A computational survey of gap between filled and empty levels and maximum atomic spin moment in ruthenium-doped crystals

For 9 ruthenium-doped crystals, the gap between filled and empty levels and maximum atomic spin moment were determined by calculation. The method was HSE06 and the code was VASP. The geometries used here were obtained from earlier relaxations with r2SCAN.

| crystal | crystal structure | defect | gap between filled and empty levels (eV) | max. spin moment of an atom (μB) |
|---|---|---|---|---|
| GaSb | zinc blende | Ru-doped, cell of 32 atoms | 0.00 | 0.7 |
| ZnS | P6_3mc | Ru-doped, cell of 48 atoms | 0.77 | 1.4 |
| SnS2 | Fd-3m | Ru-doped, cell of 24 atoms | 0.82 | 1.5 |
| WO3 | P4/ncc | Ru-doped, cell of 32 atoms | 0.83 | 1.2 |
| Cu2O | Pn-3m | Ru-doped, cell of 24 atoms | 0.92 | 2.1 |
| LaAlO3 | R-3c | Ru-doped, cell of 40 atoms | 2.18 | 0.8 |
| KNbO3 | Amm2 | Ru-doped, cell of 40 atoms | 2.43 | 2.0 |
| MgTa2O6 | P4_2/mnm | Ru-doped, cell of 36 atoms | 2.48 | 2.2 |
| LiNbO3 | R-3 | Ru-doped, cell of 40 atoms | 3.11 | 2.1 |

The maximum atomic spin moment is largest for Ru-doped MgTa2O6, at 2.2 μB, and smallest for Ru-doped GaSb, at 0.7 μB. On the whole, the data show a positive tendency, with a larger gap between filled and empty levels mostly found alongside a larger maximum atomic spin moment. One exception is Ru-doped SnS2 relative to Ru-doped LaAlO3. The maximum atomic spin moment is 1.5 μB for Ru-doped SnS2 and 0.8 μB for Ru-doped LaAlO3, but the gap between filled and empty levels of Ru-doped SnS2, 0.82 eV, is smaller than the 2.18 eV of Ru-doped LaAlO3. Averaged over the 6 crystals that contain oxygen, the maximum atomic spin moment is 1.7 μB. For the other crystals the mean is 1.2 μB.